We calculated the maximum atomic spin moment and density of states near the Fermi level of 6 crystals of space group P6_3/mmc with r2SCAN in the unnamed plane-wave code, and the table collects the results. The mean atomic mass needs no calculation beyond the formula itself.

| crystal | max. spin moment of an atom (μB) | mean atomic mass (u) | DOS within 0.2 eV of the Fermi level (states/eV per atom) |
|---|---|---|---|
| VCu3 | 2.0 | 60 | 0.873 |
| NiAgO2 | 1.0 | 50 | 0.408 |
| BaVS3 | 1.1 | 57 | 0.423 |
| Co3Mo | 0.8 | 68 | 0.617 |
| MnAgO2 | 3.5 | 49 | 0.410 |
| RbCuCl3 | 0.6 | 51 | 0.623 |

Of all entries, VCu3 has the highest density of states near the Fermi level (0.873 states/eV per atom) and NiAgO2 has the lowest (0.408 states/eV per atom). The mean atomic mass and the density of states near the Fermi level tend to rise together: a higher mean atomic mass usually means a higher density of states near the Fermi level. For NiAgO2 and MnAgO2, the mean atomic mass is 50 u and 49 u, and the density of states near the Fermi level is 0.408 states/eV per atom and 0.410 states/eV per atom. Here the crystal with the higher mean atomic mass has the lower density of states near the Fermi level, against the tendency.